**Computed values: longitudinal speed of sound and bulk modulus of crystals that contain lutetium**

This table holds calculated longitudinal speed of sound and bulk modulus for 12 crystals that contain lutetium. The method was PBEsol, run in VASP.

```
crystal             longitudinal speed of sound (km/s)  bulk modulus (GPa)
LuTlS2 (R-3m)                                     3.53               53.58
LaLuO3 (P6_3/mmc)                                 5.39              139.95
LuIn2Ge (P4/mmm)                                  3.51               72.38
LuPtSi (Pnma)                                     4.44              154.94
LuScInN3 (I4mm)                                   6.50              188.40
LuYP2O8 (I-4m2)                                   6.70              151.73
LuSc2InN4 (P2/m)                                  7.04              195.91
LaLuV2O8 (I-4m2)                                  5.84              128.43
LuYO3 (C2/m)                                      5.27              156.24
Lu2O3 (P-4m2)                                     4.56              124.39
LuBi2ClO4 (P4/mmm)                                3.91               80.69
LuZr2B6 (R-3m)                                    8.41              229.80
```

In most pairs of crystals, the one with the higher bulk modulus also has the higher longitudinal speed of sound. LuPtSi and LaLuV2O8 break the tendency. With 154.94 GPa, the bulk modulus of LuPtSi is higher than the 128.43 GPa of LaLuV2O8. Its longitudinal speed of sound, 4.44 km/s, is lower than the 5.84 km/s of LaLuV2O8. LuZr2B6 has the highest longitudinal speed of sound in the table, at 8.41 km/s. LuIn2Ge has the lowest, at 3.51 km/s.